### Calculated density of states near the Fermi level and change in volume per atom of point defects in crystals that contain zinc

This table covers 15 point defects in crystals that contain zinc. For each, it gives the density of states near the Fermi level and change in volume per atom. We calculated them with PBE in VASP.

```
crystal     crystal structure                      defect  DOS within 0.4 eV of the Fermi level (states/eV per atom)  change in volume (%)
ZnBe4Cu                 F-43m                      25% Pt                                                      0.137                  1.43
Sr2ZnBi2                 Ibam                    12.5% La                                                      0.200                 -1.15
ZrZn4As2P2             P4/mmm                      25% Ge                                                      0.218                 -0.71
ZnPt                   P4/mmm                    6.25% Pd                                                      0.239                 -0.16
ZnAl4Cu                  I422  Ag-doped, cell of 24 atoms                                                      0.272                  2.46
ZnAu                CsCl type                      25% In                                                      0.281                  5.75
Zn2Pt            antifluorite  Ni-doped, cell of 24 atoms                                                      0.325                 -1.67
YZn5                   P6/mmm                      25% Lu                                                      0.333                 -0.62
Ca2ZnSi2Ge               Pmm2  Mg-doped, cell of 24 atoms                                                      0.344                  2.24
MgZn                 P6_3/mmc                    16.7% Al                                                      0.353                  1.79
Zn2Al5                   C2/m                       4% Ge                                                      0.362                  0.62
YZn4Au                 P6/mmm                      25% Ag                                                      0.427                  0.45
VZn3               Cu3Au type  Al-doped, cell of 32 atoms                                                      0.513                  0.04
Zn2Al3Ni5              P4/mmm                      10% Fe                                                      0.534                  0.43
LaZn2             cubic Laves                    6.25% Al                                                      0.620                  0.11
```

The density of states near the Fermi level and the change in volume per atom show no clear relation in this table. The density of states near the Fermi level is highest for LaZn2 with 6.25% Al, at 0.620 states/eV per atom. It is lowest for ZnBe4Cu with 25% Pt, at 0.137 states/eV per atom.